The table below lists the static permittivity, refractive index and birefringence of 17 crystals of space group R3m that contain oxygen. All values were calculated with PBEsol in VASP.

| crystal | static relative permittivity | long-wavelength refractive index | birefringence, extraordinary less ordinary index |
|---|---|---|---|
| KAsCO | 7.50 | 1.70 | 0.3154 |
| Rb2IBrO6 | 7.40 | 1.84 | −0.1488 |
| MgTiO3 | 163.33 | 2.26 | −0.1546 |
| MgGaInO4 | 9.86 | 2.00 | −0.0542 |
| YAlO3 | 12.49 | 1.96 | −0.0666 |
| ScInO3 | 15.60 | 2.17 | −0.0393 |
| ScGaO3 | 36.01 | 2.20 | −0.0986 |
| BaTi2PbO6 | 165.00 | 2.62 | −0.1268 |
| YAsO3 | 7.42 | 1.87 | −0.0896 |
| AlSbO3 | 19.36 | 2.32 | −0.1532 |
| NaCNO | 4.37 | 1.48 | 0.2624 |
| InAsO3 | 7.72 | 1.96 | −0.0598 |
| KClO3 | 5.74 | 1.57 | −0.1249 |
| ZrTiSn2O6 | 46.24 | 2.63 | −0.1770 |
| ScZnGaO4 | 15.76 | 2.11 | −0.0271 |
| ZrTiPb2O6 | 140.13 | 2.63 | −0.0937 |
| HfSnO3 | 25.49 | 2.42 | −0.0828 |

At 165.00, BaTi2PbO6 tops the table in static permittivity, while NaCNO sits at the bottom with 4.37. Crystals with a higher static permittivity tend to have a higher refractive index as well, though the trend has exceptions. The trend does not hold for MgTiO3 compared with ZrTiSn2O6. Although MgTiO3 has the higher static permittivity, 163.33 against 46.24, its refractive index of 2.26 is lower than the 2.63 of ZrTiSn2O6. Likewise, ScGaO3 has a higher static permittivity than AlSbO3 (36.01 and 19.36), while its refractive index of 2.20 is lower than the 2.32 found for AlSbO3. Among these crystals, 4 contain titanium. Their mean static permittivity is 128.68, while the rest have a mean static permittivity of 13.44.